Values of maximum zone-centre phonon frequency without LO shift, formation energy and shear modulus for a set of crystals of three elements

All values in the table come from PBE+D4 calculations in CP2K, and they cover the maximum zone-centre phonon frequency without LO shift, formation energy and shear modulus of 8 crystals of three elements.

| crystal | structure | max. phonon at Γ, no LO shift (cm⁻¹) | formation energy (eV/atom) | shear modulus (GPa) |
|---|---|---|---|---|
| K3SbTe4 | I-43m | 176.94 | -0.5871 | 5.64 |
| CaCdI4 | P2/m | 204.86 | -1.4588 | 8.24 |
| CaCdBr4 | P2/m | 226.31 | -1.7013 | 8.75 |
| CaCdCl4 | P2/m | 264.01 | -1.8743 | 9.76 |
| GaInSe2 | P-6m2 | 280.01 | -0.5054 | 15.88 |
| In3SbP2 | P3m1 | 312.32 | -0.1094 | 24.34 |
| In3AsP2 | I-4m2 | 318.32 | -0.1898 | 29.09 |
| In3AsP2 | Imm2 | 325.35 | -0.1927 | 29.12 |

Every crystal has the same rank in maximum zone-centre phonon frequency without LO shift as in shear modulus. Averaged over the 3 crystals that contain phosphorus, the shear modulus comes to 27.52 GPa. For the rest it is 9.65 GPa.